Below are 8 lutetium-doped crystals with their gap between filled and empty levels, distance to the site's neighbours and change in volume per atom. Each value was calculated in the unnamed code with PBEsol.

```
crystal	crystal structure	defect	gap between filled and empty levels (eV)	mean distance to neighbours (Å)	change in volume (%)
YTaO4	C2/c	Lu-doped, cell of 24 atoms	4.028	2.3200	-0.773
La2O3	Ia-3	Lu-doped, cell of 40 atoms	3.222	2.2734	-1.572
Sr2GeS4	P2_1/m	Lu-doped, cell of 28 atoms	0.104	2.8429	-2.526
ScZrAgSe4	Imma	Lu-doped, cell of 28 atoms	0.018	2.7712	0.968
ZnSnP2	I-42d	Lu-doped, cell of 40 atoms	0.000	2.6150	0.522
CdS	zinc blende	Lu-doped, cell of 32 atoms	0.000	2.5429	1.711
Sr2ScBiO6	R-3	Lu-doped, cell of 40 atoms	0.000	2.2715	0.743
ZrSiO4	I4_1/amd	Lu-doped, cell of 48 atoms	0.000	2.2736	1.039
```

4 crystals in the table contain oxygen. Their mean gap between filled and empty levels is 1.812 eV, against 0.030 eV for the rest. Crystals with a larger gap between filled and empty levels mostly have a smaller change in volume per atom. There are exceptions. The trend does not hold for Lu-doped YTaO4 and Lu-doped Sr2GeS4. Gap between filled and empty levels: 4.028 eV for Lu-doped YTaO4, 0.104 eV for Lu-doped Sr2GeS4. Change in volume per atom: -0.773 % for Lu-doped YTaO4, -2.526 % for Lu-doped Sr2GeS4. So Lu-doped YTaO4 has the larger gap between filled and empty levels, but its change in volume per atom is larger. Likewise, Lu-doped ScZrAgSe4 has a larger gap between filled and empty levels than Lu-doped ZnSnP2, 0.018 eV against 0.000 eV, but a larger change in volume per atom, 0.968 % against 0.522 %.